**Band gap, electron affinity, surface energy and ionisation energy of films that contain oxygen**

Calculations with r2SCAN in the unnamed plane-wave code were carried out for 12 films that contain oxygen. The table lists the resulting band gap, electron affinity, surface energy and ionisation energy.

| crystal | crystal structure | film | band gap (eV) | electron affinity (eV) | surface energy (J/m²) | ionisation energy (eV) |
|---|---|---|---|---|---|---|
| ZrO2(010) | Pca2_1 | 10.1 Å | 3.82 | 3.50 | 1.9 | 7.328 |
| BeO(101) | P4_2/mnm | 7.0 Å | 6.16 | 1.33 | 1.8 | 7.485 |
| MgSb2O6(100) | P4_2/mnm | 4.7 Å | 2.39 | 6.02 | 1.5 | 8.412 |
| MgZn3O4(11-20) | R3m | 6.4 Å | 2.10 | 3.74 | 1.2 | 5.845 |
| MgZn2O3(010) | Imm2 | 4.9 Å | 2.31 | 3.67 | 1.2 | 5.980 |
| TiO2(110) | Pbcn | 10.5 Å | 3.03 | 4.57 | 1.1 | 7.600 |
| CdO(10-10) | wurtzite | 6.3 Å | 0.91 | 5.16 | 0.9 | 6.064 |
| Na3VO4(100) | I-42m | 12.5 Å | 2.97 | 2.67 | 0.9 | 5.642 |
| Bi2SO2(001) | Pnnm | 9.5 Å | 0.84 | 4.03 | 0.7 | 4.869 |
| Cd2Ag3BiO6(010) | C2/m | 5.1 Å | 0.43 | 4.72 | 0.7 | 5.154 |
| CsRbO2(100) | Imm2 | 10.5 Å | 1.40 | 0.66 | 0.4 | 2.055 |
| Pb3O4(100) | Pbam | 10.2 Å | 1.69 | 4.64 | 0.3 | 6.324 |

As a rule, where the band gap was larger, the surface energy was higher too. The trend did not hold for Na3VO4(100) compared with MgZn3O4(11-20). Although Na3VO4(100) had the larger band gap (2.97 eV versus 2.10 eV), its surface energy (0.9 J/m²) was lower than that of MgZn3O4(11-20) (1.2 J/m²). ZrO2(010) came out with the highest surface energy, 1.9 J/m². At the other end, Pb3O4(100) gave 0.3 J/m².